## Crystals that contain selenium: band gaps

Using VASP with r2SCAN+rVV10, the band gaps of 9 crystals that contain selenium were calculated, and they are listed in the following table. All structures used here had first been relaxed with r2SCAN+D3(BJ). The mean atomic mass in the table is not a calculated result but follows directly from the formula.

```
crystal,band gap (eV),mean atomic mass (u)
TaMo3Se3S5 (P3m1),0.0,72
CuSe (Pmmn),0.0,71
Pt4Se7S (Pm),0.0,114
PtSeS (P3m1),0.2,102
WSe3 (P4/mbm),0.4,105
Sb2Te2Se (R3m),0.5,116
WMoTe2Se2 (P3m1),0.6,115
ZrHf2Se5S (Cm),0.8,97
MoSeS (R3m),0.9,69
```

No clear connection between the band gap and the mean atomic mass can be seen in this table.